For 6 crystals of space group P3m1, we calculated the density of states near the Fermi level, mean nearest-neighbour distance and Fermi velocity with HISS+SOC, using the unnamed code, and collect the results here.

```
crystal  DOS within 0.2 eV of the Fermi level (states/eV per atom)  mean nearest-neighbour distance (Å)  mean Fermi velocity (×10⁵ m/s)
NbVN2                                                         0.16                                 1.87                           5.629
NbGaN2                                                        0.33                                 1.97                           4.241
WMoN2                                                         0.41                                 1.96                           3.936
NbAlN2                                                        0.37                                 1.93                           3.094
TaWN2                                                         0.57                                 1.95                           2.934
AlWN2                                                         0.45                                 1.88                           2.724
```

No clear link between mean nearest-neighbour distance and density of states near the Fermi level appears in these data. Of all entries, NbGaN2 has the largest mean nearest-neighbour distance, at 1.97 Å, and NbVN2 the smallest, at 1.87 Å.